## Data: minimum direct gaps of crystals of space group P6_3/mmc

Below are minimum direct gaps for 13 crystals of space group P6_3/mmc. The values were computed with WC, using FLEUR. Structures: relaxed with PBEsol prior to these calculations. The column of mean atomic mass follows directly from each formula.

```
crystal	mean atomic mass (u)	minimum direct gap (eV)
ZnS	49	1.58
ScInO3	42	2.31
CuScO2	35	2.32
K3As	48	0.24
NaF	21	5.75
Li3Sb	36	1.83
GaAgO2	52	1.82
KLaO2	53	1.53
LuIn3C3	79	0.28
GaCuO2	41	1.65
Na3Sb	48	0.44
K3Sb	60	0.47
AlInS3	48	1.16
```

Minimum direct gap: maximum 5.75 eV (NaF), minimum 0.24 eV (K3As). In most cases, the higher the mean atomic mass, the smaller the minimum direct gap. Compare KLaO2 and K3As: mean atomic mass 53 u against 48 u, minimum direct gap 1.53 eV against 0.24 eV. Here the higher mean atomic mass comes with a minimum direct gap that is larger. Minimum direct gap shows no steady trend down the group in the series Li3Sb 1.83 eV, Na3Sb 0.44 eV, K3Sb 0.47 eV.